Computed formation energy and mean nearest-neighbour distance across a set of crystals that contain sodium

This table reports the formation energy and mean nearest-neighbour distance of 13 crystals that contain sodium, calculated with MACE-MPA-0 using MACE. As for the mean atomic mass, it is fixed by the formula and does not depend on the calculations.

```
crystal,formation energy (eV/atom),mean nearest-neighbour distance (Å),mean atomic mass (u)
NaLaZr2O6 (Pmma),-3.30,2.18,44
Na2In2SeO3 (Imm2),-1.36,2.26,50
NaLiNb2S6 (R32),-0.82,2.48,41
NaBiS2 (Fdd2),-0.74,2.74,74
KNaAu2 (P4/mmm),-0.28,3.13,114
NaCrS2 (R-3m),-0.94,2.55,35
NaLaZr2O6 (Imm2),-3.29,2.17,44
NaAuBrCl (R3m),-0.93,2.65,84
NaPtRhBi (F-43m),-0.06,2.88,132
NaLu2AgO4 (I-4m2),-2.68,2.25,68
NaInS2 (R-3m),-0.88,2.73,50
Na3SeS2 (P4/mmm),-0.61,2.94,35
Na12CuAgAu2O8 (Amm2),-1.18,2.15,40
```

In most cases, a larger mean nearest-neighbour distance goes together with a higher formation energy. An exception is NaLaZr2O6 (Pmma): its mean nearest-neighbour distance (2.18 Å) is larger than that of Na12CuAgAu2O8 (2.15 Å), yet its formation energy, -3.30 eV/atom, is lower than that of Na12CuAgAu2O8 (-1.18 eV/atom). At the upper end of the range of mean nearest-neighbour distance lies KNaAu2 with 3.13 Å, and at the lower end Na12CuAgAu2O8 with 2.15 Å.